This table lists 8 crystals that contain selenium with their density, band gap and mean nearest-neighbour distance. All values were calculated with r2SCAN+rVV10 in the unnamed code.

| crystal | structure | density (g/cm³) | band gap (eV) | mean nearest-neighbour distance (Å) |
|---|---|---|---|---|
| TiMoSe4 | P-6m2 | 5.94 | 0.000 | 2.544 |
| Ga2TeSe2 | R-3m | 5.99 | 0.000 | 2.589 |
| WSnSe2S2 | P-6m2 | 6.83 | 0.000 | 2.725 |
| Zn4Se3S | Pm-3m | 6.14 | 0.000 | 2.617 |
| Ga2TeSe | P6_3mc | 5.23 | 0.887 | 2.497 |
| Hf4Se3S5 | Cm | 6.52 | 1.096 | 2.568 |
| Cu4SeO | P-43m | 5.67 | 1.390 | 1.895 |
| SrAlGaSe4 | P4/nbm | 4.48 | 2.257 | 2.523 |

Sorting by mean nearest-neighbour distance brings out a trend: the band gap is mostly smaller where the mean nearest-neighbour distance is larger, even if not in every case. Not every pair follows this. Hf4Se3S5 has a larger mean nearest-neighbour distance than TiMoSe4, 2.568 Å against 2.544 Å, yet its band gap is larger: 1.096 eV against 0.000 eV.